**Gallium vacancies in crystals that contain oxygen compared by outward shift of the neighbours and maximum shift of a host atom**

Calculations with r2SCAN in the unnamed code give the outward shift of the neighbours and maximum shift of a host atom of the 7 gallium vacancies in crystals that contain oxygen collected in the table.

| crystal | crystal structure | defect | mean outward shift of neighbours (Å) | max. shift of a host atom (Å) |
|---|---|---|---|---|
| MgGa2O4 | Imma | Ga vacancy (4-fold site), cell of 27 atoms | 0.205 | 0.214 |
| Ga2CdO4 | spinel | Ga vacancy, cell of 27 atoms | 0.234 | 0.281 |
| LuGaIn2O6 | R3 | Ga vacancy, cell of 39 atoms | 0.240 | 0.310 |
| Ga3InO6 | R3 | Ga vacancy (site 1 of 3), cell of 39 atoms | 0.215 | 0.386 |
| InGaZnO4 | R3m | Ga vacancy, cell of 27 atoms | 0.173 | 0.441 |
| YGaO3 | R32 | Ga vacancy, cell of 39 atoms | 0.197 | 1.165 |
| Ga4InCu3O8 | Pmm2 | Ga vacancy (site 1 of 2), cell of 31 atoms | 0.138 | 3.255 |

Looking down the column for outward shift of the neighbours, we find the largest value for the Ga vacancy in LuGaIn2O6 (0.240 Å) and the smallest for the Ga vacancy in Ga4InCu3O8 (0.138 Å). Crystals with a larger maximum shift of a host atom mostly have a smaller outward shift of the neighbours. An exception is the Ga vacancy in LuGaIn2O6: its maximum shift of a host atom is larger than that of the Ga vacancy in MgGa2O4 (0.310 Å against 0.214 Å), yet its outward shift of the neighbours is larger (0.240 Å against 0.205 Å).